The table below lists the elastic constant C33, elastic constant C13, shear modulus and elastic constant C12 of 13 crystals of two elements, calculated with PW91 in VASP.

```json
[
  {"crystal": "Bi5Sb3 (R3m)", "C33 (GPa)": 34.44, "C13 (GPa)": 21, "shear modulus (GPa)": 16.5, "C12 (GPa)": 25.7},
  {"crystal": "GeTe (R3m)", "C33 (GPa)": 37.07, "C13 (GPa)": 19, "shear modulus (GPa)": 23.8, "C12 (GPa)": 18.2},
  {"crystal": "GeSe (R3m)", "C33 (GPa)": 37.13, "C13 (GPa)": 23, "shear modulus (GPa)": 24.9, "C12 (GPa)": 24.7},
  {"crystal": "NaBi (P4/mmm)", "C33 (GPa)": 47.69, "C13 (GPa)": 14, "shear modulus (GPa)": 15.2, "C12 (GPa)": 10.4},
  {"crystal": "SiSn5 (P-3m1)", "C33 (GPa)": 76.90, "C13 (GPa)": 22, "shear modulus (GPa)": 21.5, "C12 (GPa)": 28.5},
  {"crystal": "ScTe (NiAs type)", "C33 (GPa)": 101.55, "C13 (GPa)": 59, "shear modulus (GPa)": 33.0, "C12 (GPa)": 34.6},
  {"crystal": "SiGe5 (P-3m1)", "C33 (GPa)": 133.35, "C13 (GPa)": 25, "shear modulus (GPa)": 45.4, "C12 (GPa)": 32.5},
  {"crystal": "GaAs (wurtzite)", "C33 (GPa)": 139.45, "C13 (GPa)": 23, "shear modulus (GPa)": 40.0, "C12 (GPa)": 38.1},
  {"crystal": "AlAs (wurtzite)", "C33 (GPa)": 142.66, "C13 (GPa)": 32, "shear modulus (GPa)": 38.9, "C12 (GPa)": 45.4},
  {"crystal": "ScSe (NiAs type)", "C33 (GPa)": 145.52, "C13 (GPa)": 67, "shear modulus (GPa)": 48.9, "C12 (GPa)": 41.2},
  {"crystal": "InN (wurtzite)", "C33 (GPa)": 206.60, "C13 (GPa)": 77, "shear modulus (GPa)": 52.6, "C12 (GPa)": 94.4},
  {"crystal": "Nb3W (P4/mmm)", "C33 (GPa)": 289.17, "C13 (GPa)": 153, "shear modulus (GPa)": 38.8, "C12 (GPa)": 163.9},
  {"crystal": "CrSi2 (P6_222)", "C33 (GPa)": 401.49, "C13 (GPa)": 108, "shear modulus (GPa)": 152.8, "C12 (GPa)": 68.4}
]
```

Elastic constant C12 and elastic constant C33 follow each other loosely: the crystals with a higher elastic constant C12 are mostly those with a higher elastic constant C33. A counterexample is given by Bi5Sb3 and NaBi. Although Bi5Sb3 has the higher elastic constant C12 (25.7 GPa against 10.4 GPa), a lower elastic constant C33 is obtained for it (34.44 GPa against 47.69 GPa).